Here we have 11 crystals that contain barium. Their formation energy, volume per atom and band gap were computed with PBEsol+D3(BJ), using SIESTA 5.4.2. The mean atomic mass simply comes from the formula and is not an output of the calculations.

\begin{tabular}{lrrrrr}
\hline
crystal & structure & formation energy (eV/atom) & volume per atom (Å³) & mean atomic mass (u) & band gap (eV) \\
\hline
BaBiS2F & P4/nmm & -2.000 & 23.61 & 86 & 0.73 \\
Ba2MgO3 & P-3m1 & -2.656 & 16.42 & 58 & 1.95 \\
BaSrPb2O6 & Imm2 & -1.983 & 15.28 & 74 & 0.37 \\
Ba2AgSbO6 & I4/m & -1.953 & 14.27 & 60 & 0.71 \\
BaSrAgSbO6 & I-4 & -1.954 & 13.75 & 55 & 0.70 \\
BaCaC2O6 & R-3m & -2.406 & 13.60 & 30 & 4.30 \\
BaCdC2O6 & R-3m & -1.879 & 13.31 & 37 & 2.66 \\
BaZnC2O6 & R-3m & -1.944 & 11.90 & 32 & 3.03 \\
BaMgC2O6 & R-3m & -2.299 & 11.86 & 28 & 3.93 \\
BaSi6N8 & Imm2 & -1.498 & 11.84 & 28 & 3.08 \\
BaSrGe2O6 & Fm-3m & -2.514 & 11.51 & 47 & 0.00 \\
\hline
\end{tabular}

For most of these crystals, a larger band gap goes along with a lower mean atomic mass. The tendency does not hold for BaBiS2F and BaSrGe2O6. The band gap is 0.73 eV for BaBiS2F and 0.00 eV for BaSrGe2O6, while the mean atomic mass is 86 u and 47 u respectively, so the mean atomic mass of BaBiS2F is higher. At one end of the band gap range we find BaCaC2O6 with 4.30 eV, and at the other end BaSrGe2O6 with 0.00 eV.